Below, the Fermi velocities of 12 crystals of two elements are shown. These values were obtained from PBE calculations in Elk. The crystal structures were relaxed beforehand with PBE+D3(BJ). This is a different method. The mean atomic mass is not a result of the calculations. It follows from the formula.

| crystal | structure | mean Fermi velocity (×10⁵ m/s) | mean atomic mass (u) |
|---|---|---|---|
| PtBi2 | I4/mmm | 7.82 | 204.35 |
| PtPb2 | I4/mmm | 7.50 | 203.16 |
| PtSb2 | I4/mmm | 7.48 | 146.20 |
| MoN | NiAs type | 7.06 | 54.98 |
| PtAs2 | I4/mmm | 6.89 | 114.97 |
| PtTe2 | CdI2 type | 5.96 | 150.09 |
| MoN | I4/mmm | 4.88 | 54.98 |
| PtSe2 | CdI2 type | 4.74 | 117.67 |
| TiSe2 | CdI2 type | 4.17 | 68.60 |
| TiS2 | P-3m1 | 3.36 | 37.33 |
| GeSe2 | CdI2 type | 3.32 | 76.86 |
| NbS2 | R3m | 2.47 | 52.34 |

Of all entries, the Fermi velocity of PtBi2 is highest (7.82 ×10⁵ m/s). That of NbS2 is lowest (2.47 ×10⁵ m/s). A tendency is seen between Fermi velocity and mean atomic mass. Where the Fermi velocity is higher, the mean atomic mass is mostly higher too. Against this tendency, the mean atomic mass of MoN (NiAs type) (54.98 u) is lower than that of PtSe2 (117.67 u), although MoN (NiAs type) has a higher Fermi velocity (7.06 ×10⁵ m/s against 4.74 ×10⁵ m/s). MoN (I4/mmm) and GeSe2 also go against the tendency. MoN (I4/mmm) has the higher Fermi velocity (4.88 ×10⁵ m/s against 3.32 ×10⁵ m/s). Yet its mean atomic mass is lower than that of GeSe2: 54.98 u against 76.86 u. Averaged over the 6 crystals that contain platinum, the Fermi velocity is 6.73 ×10⁵ m/s. Averaged over the others, it is 4.21 ×10⁵ m/s.